The elastic constant C11, basal-plane phonon-limited hole mobility at 300 K and basal-plane phonon-limited electron mobility at 300 K in this table belong to 10 crystals that contain aluminium and result from calculations with PBEsol in Quantum ESPRESSO. The mobility also draws on other calculations: HSE06 bands from VASP, and GGA electron–phonon couplings from Quantum ESPRESSO.

| crystal | C11 (GPa) | basal-plane phonon-limited hole mobility at 300 K (cm²/(V s)) | basal-plane phonon-limited electron mobility at 300 K (cm²/(V s)) |
|---|---|---|---|
| AlB2N3 (I-4m2) | 670.9 | 87.6 | 492.57 |
| ScAl2GaN4 (R3m) | 498.7 | 36.1 | 176.65 |
| InAlN2 (R-3m) | 411.4 | 52.5 | 1027.10 |
| GaAl3N4 (P-4m2) | 393.2 | 36.3 | 486.81 |
| ScAlIn2N4 (R3m) | 380.0 | 42.8 | 336.52 |
| AlGa2N3 (P3m1) | 374.3 | 80.4 | 1323.38 |
| AlGa2BN4 (P-42m) | 356.5 | 76.0 | 859.16 |
| AlInP2 (R3m) | 133.7 | 221.9 | 278.53 |
| Al2SbP (P-4m2) | 123.9 | 763.6 | 602.86 |
| AlInAs2 (R3m) | 111.9 | 318.2 | 1879.87 |

As the elastic constant C11 rises, the basal-plane phonon-limited hole mobility at 300 K tends to fall. AlB2N3 and ScAlIn2N4 go against the tendency. The elastic constant C11 of AlB2N3 is higher (670.9 GPa, compared with 380.0 GPa), and still its basal-plane phonon-limited hole mobility at 300 K is higher: 87.6 cm²/(V s) compared with 42.8 cm²/(V s). Split the table into the 7 crystals that contain nitrogen and the rest. The mean elastic constant C11 is 440.7 GPa in the first group and 123.2 GPa in the second.

The results do not show whether all of these crystals can be made. Some are known only from calculations.